### Table of band gaps for crystals of space group C2/c

Using GPAW at the PBEsol+D3 level, we calculated the band gaps of 6 crystals of space group C2/c. The results are tabulated below. These calculations start from structures that had already been relaxed with PBE. The mean atomic mass column is taken from the formula rather than from the calculations.

| crystal | mean atomic mass (u) | band gap (eV) |
|---|---|---|
| SiO2 | 20.03 | 5.60 |
| LiAlSi2O6 | 18.61 | 5.30 |
| NaSbO2 | 44.19 | 1.41 |
| NaBiO2 | 65.99 | 1.11 |
| Zn2As3I | 80.40 | 0.88 |
| Hg2As3I | 125.47 | 0.61 |

The mean atomic mass and the band gap broadly move in opposite directions: crystals with a higher mean atomic mass mostly show a smaller band gap. SiO2 and LiAlSi2O6 go against this tendency. SiO2 has the higher mean atomic mass (20.03 u against 18.61 u), yet its band gap is larger (5.60 eV against 5.30 eV). The largest band gap in the table belongs to SiO2, at 5.60 eV, and the smallest to Hg2As3I, at 0.61 eV.